Below we give the volume per atom and density for 12 crystals of space group P-3m1 that contain selenium, as calculated with LDA in Quantum ESPRESSO 7.5. The mean atomic mass does not come from the calculations but follows directly from the formula.

```
crystal   volume per atom (Å³)  density (g/cm³)  mean atomic mass (u)
Mg3SeS2                   17.8              3.4                 36.00
Ge3SeS2                   19.3              5.2                 60.16
ZrSeS                     22.3              5.0                 67.42
MoSeS                     18.1              6.3                 68.99
Sn3SeS2                   23.8              5.8                 83.20
Zr3HfSe8                  23.4              6.4                 90.33
ZrHfSe4                   23.4              6.9                 97.60
NbTeSe                    23.1              7.2                 99.83
HfSnSe4                   24.0              7.1                102.18
Cd3TeSe2                  22.9              7.5                103.80
Pb3SeS2                   25.7              8.2                127.45
Pb3TeSe2                  29.0              8.7                151.19
```

A higher mean atomic mass mostly goes with a larger volume per atom in this set. Compared with Sn3SeS2, Cd3TeSe2 has a higher mean atomic mass (103.80 u against 83.20 u), yet a smaller volume per atom (22.9 Å³ against 23.8 Å³), contrary to the trend. Along the series Ge3SeS2 19.3 Å³, Sn3SeS2 23.8 Å³, Pb3SeS2 25.7 Å³, only one element changes, moving down a group, and the volume per atom rises at each step.